For 6 crystals of the NiAs type, the density and lattice parameter a were calculated with PBE+D3. The calculations were performed with GPAW, and the results are collected in the table. The mean atomic mass depends only on the chemical formula and is therefore not a result of the calculations.

| crystal | density (g/cm³) | mean atomic mass (u) | a (Å) |
|---|---|---|---|
| CdS | 5.9 | 72 | 3.835 |
| AuSn | 11.5 | 158 | 4.330 |
| BaS | 4.3 | 85 | 4.421 |
| SnC | 7.7 | 65 | 3.342 |
| GaAs | 6.2 | 72 | 3.747 |
| CdSe | 6.9 | 96 | 4.002 |

Of the crystals listed, BaS has the largest lattice parameter a (4.421 Å) and SnC the smallest lattice parameter a (3.342 Å). The mean atomic masses and lattice parameters a in the table are broadly correlated: crystals with a higher mean atomic mass mostly show a larger lattice parameter a. This trend is not followed by AuSn and BaS. For AuSn, the mean atomic mass is 158 u and the lattice parameter a is 4.330 Å, while for BaS they are 85 u and 4.421 Å. Thus the mean atomic mass of AuSn is higher, but its lattice parameter a is smaller.